**Calculated maximum zone-centre phonon frequency without LO shift and shear modulus of crystals of space group Fmmm**

The table below gives maximum zone-centre phonon frequency without LO shift and shear modulus for 10 crystals of space group Fmmm. All values were obtained from MACE-MPA-0 calculations carried out in MACE 0.3.16.

<table>
<tr><th>crystal</th><th>max. phonon at Γ, no LO shift (cm⁻¹)</th><th>shear modulus (GPa)</th></tr>
<tr><td>Mn2Fe3</td><td>235.0</td><td>77.0</td></tr>
<tr><td>HfCoW</td><td>207.4</td><td>43.8</td></tr>
<tr><td>AgW2</td><td>115.3</td><td>41.0</td></tr>
<tr><td>FeNi8Pt7</td><td>240.9</td><td>86.3</td></tr>
<tr><td>NbMo2</td><td>218.0</td><td>89.0</td></tr>
<tr><td>Ta2Al9W</td><td>383.7</td><td>104.1</td></tr>
<tr><td>K5Sr2P3</td><td>200.8</td><td>12.9</td></tr>
<tr><td>Ta2VAl9</td><td>378.7</td><td>101.1</td></tr>
<tr><td>FeCo7</td><td>220.8</td><td>80.4</td></tr>
<tr><td>CsSnPbBr5</td><td>163.9</td><td>6.1</td></tr>
</table>

As a rule, though not without exceptions, the crystals with the higher shear moduli also show the higher maximum zone-centre phonon frequencies without LO shift. NbMo2 runs against this trend. Its shear modulus is higher than that of Mn2Fe3 (89.0 GPa against 77.0 GPa), yet its maximum zone-centre phonon frequency without LO shift is lower (218.0 cm⁻¹ against 235.0 cm⁻¹). The highest shear modulus in the table belongs to Ta2Al9W (104.1 GPa), and the lowest to CsSnPbBr5 (6.1 GPa).